The table below lists the change in volume per atom and distance to the site's neighbours of 16 point defects in crystals that contain platinum, calculated with PBE+D3(BJ) in VASP.

| crystal | crystal structure | defect | change in volume (%) | mean distance to neighbours (Å) |
|---|---|---|---|---|
| PtSn2Se6 | P-3m1 | Hf-doped, cell of 36 atoms | −0.365 | 2.676 |
| Pt4Te3Se3S2 | P3m1 | Sb-doped, cell of 36 atoms | −0.168 | 2.619 |
| PtSnS4 | P3m1 | 6.25% N | −4.814 | 2.153 |
| PtPBr | P3m1 | S-doped, cell of 27 atoms | −4.411 | 2.424 |
| PtSnSeS3 | Pm | Ti-doped, cell of 24 atoms | −2.242 | 2.489 |
| Pt4TeSe5S2 | Cm | 25% As | −0.917 | 2.536 |
| PtSeS | P3m1 | P-doped, cell of 27 atoms | −0.745 | 2.420 |
| PtTe | R-3m | 12.5% Sb | −0.200 | 2.609 |
| Pt3Te4 | R-3m | Br-doped, cell of 28 atoms | −0.083 | 2.735 |
| TiPtS4 | P-3m1 | In-doped, cell of 24 atoms | 0.732 | 2.584 |
| PtSn2Se2S4 | P3m1 | Bi-doped, cell of 36 atoms | 0.754 | 2.753 |
| Hf2PtSnS8 | P2/m | 12.5% As | −2.927 | 2.723 |
| PtTe2 | CdI2 type | I-doped, cell of 27 atoms | 1.136 | 2.815 |
| PtSn2Se4S2 | Cm | P-doped, cell of 27 atoms | −2.946 | 2.479 |
| HfPtTeSe3 | P3m1 | 8.33% P, −1% biaxial strain in the (0001) plane | −1.023 | 2.385 |
| Pt2TeSeS2 | Pm | Br-doped, cell of 24 atoms | 0.157 | 2.673 |

Crystals with a larger distance to the site's neighbours generally had a larger change in volume per atom as well. Against the tendency, Hf2PtSnS8 with 12.5% As shows a larger distance to the site's neighbours than In-doped TiPtS4 (2.723 Å vs. 2.584 Å), while its change in volume per atom is smaller (−2.927 % vs. 0.732 %).